# Table of change in volume per atom and distance to the site's neighbours for point defects in crystals that contain palladium

The table lists change in volume per atom and distance to the site's neighbours for 8 point defects in crystals that contain palladium, calculated with SevenNet-0 in SevenNet 0.13.0.

```
crystal      crystal structure                      defect  change in volume (%)  mean distance to neighbours (Å)
GdPd2P2                 I4/mmm  Ni-doped, cell of 25 atoms                  -1.6                            2.304
NiPdGe2                 P2_1/m                      25% Ga                  -0.2                            2.600
HfPd3                 P6_3/mmc                    8.33% Ta                  -0.3                            2.807
PdSi                     P2_13  As-doped, cell of 32 atoms                   1.0                            2.897
CuAu2Pd3Sn6              P-3m1                      25% Ga                   0.0                            2.829
Fe3Co5Pd2                 P3m1                    11.1% Al                   1.2                            2.617
AlPd                     P2_13  Ge-doped, cell of 32 atoms                   0.4                            2.648
SrPd2Ge2                I4/mmm   Y-doped, cell of 25 atoms                  -2.1                            3.399
```

Knowing the distance to the site's neighbours of an entry says little about its change in volume per atom in this table. Fe3Co5Pd2 with 11.1% Al has the largest change in volume per atom in the table, 1.2 %, and Y-doped SrPd2Ge2 the smallest, -2.1 %.